Calculations with UPET 0.3.1 at the PET-OMat-S level supply the Poisson's ratio, transverse speed of sound, Young's modulus and volume per atom of the 16 crystals of four elements assembled in the table.

| crystal | Poisson's ratio | transverse speed of sound (km/s) | Young's modulus (GPa) | volume per atom (Å³) |
|---|---|---|---|---|
| Al2Ga2As3P (Fmm2) | 0.245 | 3.2 | 103 | 22.9 |
| Ga3In2As4P (I-4m2) | 0.258 | 2.5 | 81 | 25.5 |
| Zr2Ti5C3N4 (R3m) | 0.240 | 5.2 | 388 | 10.7 |
| CoNiIrSi6 (I4mm) | 0.365 | 2.7 | 126 | 13.9 |
| LaEuP2O8 (I-4m2) | 0.326 | 2.9 | 108 | 13.7 |
| CoNi2Cu2Rh (Pmm2) | 0.325 | 2.7 | 191 | 11.8 |
| TiNi3Ir3W (Pmm2) | 0.290 | 2.9 | 322 | 13.4 |
| HfNbRu4Si4 (P4/mmm) | 0.361 | 2.7 | 164 | 15.3 |
| LaVSO2 (P4/mmm) | 0.310 | 3.1 | 142 | 15.5 |
| TiTaAlCo (Pmmm) | 0.350 | 2.4 | 135 | 14.9 |
| TiTaPtRu (Pmmm) | 0.347 | 2.3 | 199 | 15.8 |
| Hg5TeSe2S2 (C222) | 0.342 | 1.4 | 40 | 30.4 |
| Ta2W4CN5 (Cm) | 0.278 | 3.5 | 476 | 10.6 |
| Sc2V2CuPt (P4/mmm) | 0.347 | 2.1 | 88 | 16.7 |
| Ba2ZnTeO6 (Fm-3m) | 0.311 | 2.7 | 128 | 14.1 |
| In5Sb2AsP2 (Cm) | 0.271 | 2.2 | 63 | 30.9 |

On the whole, the Young's modulus and the volume per atom move in opposite directions: where the Young's modulus is higher, the volume per atom is usually smaller. One departure from the trend concerns TiTaPtRu and LaEuP2O8. Although the Young's modulus of TiTaPtRu is higher, at 199 GPa compared with 108 GPa, its volume per atom is larger, 15.8 Å³ against 13.7 Å³. Those 3 crystals in the table that contain arsenic show a mean volume per atom of 26.4 Å³, the rest one of 15.1 Å³. The volume per atom spans the range from 10.6 Å³ for Ta2W4CN5 to 30.9 Å³ for In5Sb2AsP2.